# Crystals of space group Pa-3: density, elastic constant C44 and bulk modulus

For 17 crystals of space group Pa-3, the density, elastic constant C44 and bulk modulus were calculated with PET-OMAD-S using UPET. The results are given below. The mean atomic mass is not a calculated result but follows from the formula.

| crystal | density (g/cm³) | mean atomic mass (u) | C44 (GPa) | bulk modulus (GPa) |
|---|---|---|---|---|
| FeTe2 | 8.6 | 104 | 71 | 109.2 |
| FeS2 | 5.3 | 40 | 104 | 168.4 |
| PdAs2 | 7.9 | 85 | 46 | 119.1 |
| OsTe2 | 11.2 | 148 | 73 | 132.5 |
| RuSe2 | 8.3 | 86 | 86 | 144.0 |
| AuSb2 | 9.8 | 147 | 21 | 81.6 |
| OsS2 | 9.6 | 85 | 101 | 197.4 |
| SiAs2 | 5.4 | 59 | 58 | 85.8 |
| SiSb2 | 6.2 | 91 | 22 | 60.9 |
| ZnSe2 | 6.1 | 74 | 38 | 62.8 |
| CdSe2 | 6.2 | 90 | 20 | 53.9 |
| RhTe2 | 8.9 | 119 | 44 | 107.0 |
| RuS2 | 6.3 | 55 | 95 | 172.5 |
| PtAs2 | 10.7 | 115 | 65 | 142.6 |
| SiP2 | 3.3 | 30 | 74 | 115.3 |
| NiAs2 | 7.4 | 70 | 45 | 122.4 |
| HgSe2 | 7.9 | 120 | 16 | 49.7 |

In most cases, a higher bulk modulus goes with a higher elastic constant C44. The tendency does not hold for PtAs2 and SiP2. The bulk modulus of PtAs2 is higher, 142.6 GPa against 115.3 GPa, but its elastic constant C44, 65 GPa, is lower than that of SiP2, 74 GPa. At 104 GPa, the elastic constant C44 of FeS2 is the highest in the set. That of HgSe2, 16 GPa, is the lowest. Moving down the group in the series NiAs2 45 GPa, PdAs2 46 GPa, PtAs2 65 GPa, the elastic constant C44 grows at each step. For the 3 crystals that contain sulfur, the mean elastic constant C44 is 100 GPa. For the remaining crystals it is 48 GPa.